This table covers 13 crystals of four elements. The columns give formation energy, mean nearest-neighbour distance and maximum zone-centre phonon frequency without LO shift, calculated with PET-OMat-S in UPET.

| crystal | structure | formation energy (eV/atom) | mean nearest-neighbour distance (Å) | max. phonon at Γ, no LO shift (cm⁻¹) |
|---|---|---|---|---|
| LaZrCoAu | Amm2 | -0.32 | 2.663 | 172.70 |
| Cu5IrWMo | Amm2 | 0.24 | 2.554 | 230.56 |
| Zn3Hg5Se7S | R3m | -0.35 | 2.578 | 245.36 |
| MgPb3Te2Se2 | P3m1 | -0.49 | 2.923 | 255.66 |
| CoNi2RuGe4 | Pm | -0.25 | 2.386 | 279.22 |
| Zn3HgSeS3 | P3m1 | -0.59 | 2.405 | 315.09 |
| Co2NiRuSi8 | Pmmm | -0.39 | 2.338 | 370.01 |
| YNi2GeB2 | I4/mmm | -0.15 | 2.175 | 522.44 |
| YSc2In2N5 | C2/m | -1.01 | 2.288 | 555.33 |
| Ta2WMoC4 | Amm2 | -0.25 | 2.204 | 659.14 |
| Sc2AlIn2N5 | I4mm | -0.83 | 2.155 | 739.64 |
| Si5Ge4Pb3C4 | Pm | 0.47 | 2.152 | 906.80 |
| AlGaBN3 | P3m1 | -0.75 | 1.742 | 1142.42 |

- A larger mean nearest-neighbour distance mostly goes with a lower maximum zone-centre phonon frequency without LO shift.
- Compare MgPb3Te2Se2 and Cu5IrWMo. For MgPb3Te2Se2, the mean nearest-neighbour distance is 2.923 Å, for Cu5IrWMo it is 2.554 Å. So the mean nearest-neighbour distance of MgPb3Te2Se2 is larger. But the maximum zone-centre phonon frequency without LO shift of MgPb3Te2Se2, 255.66 cm⁻¹, is higher than that of Cu5IrWMo, 230.56 cm⁻¹.
- The mean nearest-neighbour distance is largest for MgPb3Te2Se2 (2.923 Å) and smallest for AlGaBN3 (1.742 Å).